Below are the calculated volume per atom, degree of spin polarisation near the Fermi level, maximum atomic spin moment and density of states near the Fermi level of 7 crystals of three elements. The calculations used vdW-DF-C09 as implemented in SIESTA.

| crystal | volume per atom (Å³) | degree of spin polarisation (%) | max. spin moment of an atom (μB) | DOS within 0.2 eV of the Fermi level (states/eV per atom) |
|---|---|---|---|---|
| CdNiO4 (Amm2) | 10.4 | 10.95 | 0.168 | 0.499 |
| SrFeO3 (cubic perovskite) | 10.9 | 29.44 | 2.810 | 0.221 |
| MnAlNi2 (Heusler) | 11.7 | 32.14 | 3.137 | 0.678 |
| LaCo2P2 (I4/mmm) | 15.6 | 32.34 | 0.474 | 0.721 |
| Fe3Ni3Sn2 (P-6m2) | 13.0 | 41.40 | 2.257 | 0.871 |
| MnGa2Hg2 (Fmmm) | 19.5 | 88.11 | 1.253 | 0.528 |
| KFeF3 (I4/mcm) | 13.5 | 100.00 | 3.645 | 0.810 |

As a rule, though not without exceptions, the degree of spin polarisation near the Fermi level is higher for crystals whose volume per atom is larger. A departure from this pattern is seen for LaCo2P2 and Fe3Ni3Sn2. Their volumes per atom are 15.6 Å³ and 13.0 Å³, so LaCo2P2 has the larger volume per atom, but the degrees of spin polarisation near the Fermi level are 32.34 % and 41.40 %, so the degree of spin polarisation near the Fermi level of LaCo2P2 is lower. The mean volume per atom is 11.7 Å³ for the 3 crystals that contain nickel and 14.9 Å³ for all other entries.